# Calculated substitution energy and distance to the site's neighbours of aluminium-doped crystals

This entry collects 13 aluminium-doped crystals. For each one, the substitution energy and distance to the site's neighbours were calculated with PBEsol, and the runs were done in VASP.

\begin{tabular}{lrrrr}
\hline
crystal & crystal structure & defect & substitution energy (eV) & mean distance to neighbours (Å) \\
\hline
Cd6SnSb & P4/mmm & Al-doped, cell of 32 atoms & 0.4 & 3.0287 \\
Nb3Pb & Pm-3n & Al-doped, cell of 32 atoms & -1.0 & 2.8605 \\
MgZnTe2 & R3m & Al-doped, cell of 28 atoms & 1.1 & 2.7430 \\
TaW3Si8 & Cmmm & Al-doped, cell of 36 atoms & 0.4 & 2.6511 \\
GaCo3SnS2 & R-3m & Al-doped, cell of 28 atoms & -0.3 & 2.6080 \\
SiSn & R-3m & Al-doped, cell of 28 atoms & 0.4 & 2.5857 \\
TaSiAs & P4/nmm & Al-doped, cell of 24 atoms & 0.6 & 2.5827 \\
Cu & fcc & Al-doped, cell of 27 atoms & -0.6 & 2.5401 \\
Ti3Co3SiGe2 & P-6 & Al-doped, cell of 27 atoms & 0.6 & 2.4900 \\
FeSe3C & R-3c & Al-doped, cell of 30 atoms & -3.0 & 2.4236 \\
Si5SnC6 & Cm & Al-doped, cell of 24 atoms & 1.4 & 1.9933 \\
Ti3Si3N8 & P-6 & Al-doped, cell of 28 atoms & 1.7 & 1.8619 \\
MgZnO2 & P3m1 & Al-doped, cell of 36 atoms & -2.6 & 1.8052 \\
\hline
\end{tabular}

There is no clear trend linking the distance to the site's neighbours to the substitution energy in this set. If you separate out the 6 crystals that contain silicon, their mean substitution energy comes to 0.8 eV. The remaining crystals have a mean of −0.9 eV. The highest substitution energy in the table belongs to Al-doped Ti3Si3N8, at 1.7 eV. At the other end, Al-doped FeSe3C has the lowest substitution energy, at −3.0 eV. The defects are neutral, and their energies are for atoms exchanged with the pure elements.